The table lists the lattice parameter b, density and lattice parameter a of 6 crystals of space group Fddd, calculated with LDA in VASP.

```
crystal   b (Å)  density (g/cm³)   a (Å)
HfSi2    8.4687            8.382  4.9774
NbSn2    9.7319            8.518  5.6010
TiSi2    8.1402            4.243  4.7368
Na2SO4   9.5391            2.851  5.7551
TiGe2    8.4843            7.004  4.9816
TaSi2    8.3753            9.226  4.7423
```

The lattice parameter a ranges from 4.7368 Å for TiSi2 to 5.7551 Å for Na2SO4. The lattice parameter b and the lattice parameter a tend to increase together across the table. Although NbSn2 has a larger lattice parameter b than Na2SO4 (9.7319 Å and 9.5391 Å), its lattice parameter a of 5.6010 Å is smaller than the 5.7551 Å of Na2SO4. For the 3 crystals that contain silicon, the lattice parameter a averages 4.8188 Å. The remaining crystals average 5.4459 Å.